### Calculated density, formation energy and band gap for crystals of space group Cm that contain selenium

This table covers 21 crystals of space group Cm that contain selenium. Listed are density, formation energy and band gap, calculated at the rev-vdW-DF2 level with VASP.

| crystal | density (g/cm³) | formation energy (eV/atom) | band gap (eV) |
|---|---|---|---|
| Ti2Sn3Se5S5 | 4.80 | -0.743 | 0.184 |
| NbMoSe4 | 6.70 | -0.772 | 0.000 |
| ZrSn2Se3S3 | 4.92 | -0.748 | 0.235 |
| Bi3SbSe4S2 | 6.81 | -0.386 | 0.179 |
| HfSeS | 6.82 | -1.536 | 0.512 |
| Mo4Te5Se2S | 7.23 | -0.427 | 0.412 |
| Mo4Te7Se | 7.57 | -0.301 | 0.654 |
| GaSb3Te2Se2S2 | 5.58 | -0.254 | 0.170 |
| TiSn2Se3S3 | 4.82 | -0.661 | 0.000 |
| HfSn2Se3S3 | 5.62 | -0.751 | 0.266 |
| Pt8Te3Se5 | 11.50 | -0.284 | 0.000 |
| Nb4Te7Se | 7.08 | -0.485 | 0.000 |
| Ge3SnSe4 | 5.53 | -0.302 | 0.694 |
| Al3SbSeS2 | 3.76 | -0.390 | 0.000 |
| TaMoSe4 | 7.80 | -0.739 | 0.000 |
| Zr2Se3S | 5.09 | -1.451 | 0.296 |
| ReMoSe4 | 8.14 | -0.403 | 0.000 |
| W4Te3Se5 | 9.29 | -0.349 | 0.861 |
| Ge2Sb4Te7Se | 6.24 | -0.122 | 0.255 |
| TiMoSnSe6 | 6.03 | -0.607 | 0.000 |
| ZrHf2Te4SeS | 6.98 | -1.060 | 0.000 |

Of all entries, Pt8Te3Se5 shows the highest density and Al3SbSeS2 the lowest: 11.50 g/cm³ against 3.76 g/cm³. Density does not follow formation energy in any clear way across this table. Mean density is 5.68 g/cm³ for the 11 crystals that contain sulfur and 7.59 g/cm³ for the rest.